# Memo on surface energy and mean nearest-neighbour distance of films that contain silicon

The table below lists the surface energy and mean nearest-neighbour distance of 16 films that contain silicon, which I calculated with MACE-MPA-0 in MACE.

```
crystal,crystal structure,film,surface energy (J/m²),mean nearest-neighbour distance (Å)
TiSi(100),Cmmm,9.0 Å,1.8,2.63
ZrTiSi2Ge2(100),C2,4.4 Å,1.2,2.59
MoSiGe(110),I4mm,11.5 Å,1.5,2.58
WSiGe(100),Ibam,4.0 Å,1.6,2.52
TiVSi3Ge(100),C2,6.2 Å,1.6,2.51
SiGe2Pb(100),Pmn2_1,6.3 Å,0.5,2.50
Pt2SiGe(010),P2_1/m,7.3 Å,1.2,2.43
Pd5PtSi3(010),Amm2,5.6 Å,1.4,2.41
MnSi2(101),I4/mcm,5.4 Å,1.3,2.33
CrFeSi2(001),P2_1,9.0 Å,2.6,2.30
MoSiC2(11-20),P3m1,7.7 Å,2.1,1.89
VSiC2(11-20),P3m1,7.8 Å,2.1,1.86
ZrSiO4(001),I4_1/a,8.0 Å,0.8,1.75
ThHfSi2O8(100),I-4m2,6.9 Å,0.7,1.74
SiGe2C3(010),Cm,6.4 Å,0.8,1.72
Si2GeN4(010),P2_1/m,7.5 Å,2.3,1.71
```

- There is no consistent pattern linking mean nearest-neighbour distance to surface energy among these entries.
- No crystal in the table exceeds TiSi(100) in mean nearest-neighbour distance (2.63 Å), and none falls below Si2GeN4(010) (1.71 Å).
- I compared SiGe2C3(010) and Si2GeN4(010): the mean nearest-neighbour distance is 1.72 Å for SiGe2C3(010) and 1.71 Å for Si2GeN4(010), nearly equal, while the surface energy is 0.8 J/m² for SiGe2C3(010) and 2.3 J/m² for Si2GeN4(010).